**Computed work function and mean nearest-neighbour distance for a set of films with (111) faces that contain gold**

The table below lists the work function and mean nearest-neighbour distance of 8 films with (111) faces that contain gold, all calculated with LDA in VASP 6.6.1.

```
crystal         crystal structure                     film  work function (eV)  mean nearest-neighbour distance (Å)
Au(111)                       fcc                   11.7 Å                 5.6                                2.860
AuSn2(111)               fluorite                   15.3 Å                 4.3                                2.844
In4Au3Sn2(111)                  –  11 Å, Sn at the surface                 4.5                                2.815
Au3Pt2(111)                     –  12 Å, Pt at the surface                 6.2                                2.808
In2Au(111)                      –  11 Å, In at the surface                 4.4                                2.803
In4Au3Si2(111)                  –  11 Å, Si at the surface                 4.9                                2.781
Al2In4Au3(111)                  –  11 Å, Al at the surface                 4.5                                2.766
Cu2Au3(111)                     –  12 Å, Cu at the surface                 4.9                                2.636
```

The work function ranges from 4.3 eV for AuSn2(111) up to 6.2 eV for Au3Pt2(111). There is no obvious tendency connecting mean nearest-neighbour distance and work function in this table, so one cannot be used to guess the other. Au3Pt2(111) and In2Au(111) have nearly the same mean nearest-neighbour distance, 2.808 Å and 2.803 Å, but clearly different values of work function: 6.2 eV and 4.4 eV. The mean work function is 4.6 eV for the 4 crystals that contain indium and 5.2 eV for all other crystals in the table.